Band gaps of crystals of space group Pmm2 that contain phosphorus

Here we give the band gaps of 6 crystals of space group Pmm2 that contain phosphorus. The values come from PBE+D3(BJ) calculations in CP2K. We did not relax the structures again. They had been relaxed with PBEsol before. The calculations do not give the mean atomic mass. We obtain it from the formula.

```
crystal	mean atomic mass (u)	band gap (eV)
CdHgPBr	105.97	0.98
GaIn3AsP3	72.75	0.44
GaInAsP	72.61	0.40
In2B2Bi3P	113.65	0.00
Ga2In2Bi3P	128.38	0.00
Al2In2Bi3P	117.69	0.00
```

In most cases, a crystal with a higher mean atomic mass has a smaller band gap. This is a tendency, not a law. Among the departures from this tendency is CdHgPBr. Its mean atomic mass of 105.97 u exceeds the 72.61 u of GaInAsP, whereas its band gap (0.98 eV) is larger than the 0.40 eV found for GaInAsP. Split the table in two. The 3 crystals that contain bismuth have a mean band gap of 0.00 eV. The remaining ones average 0.61 eV.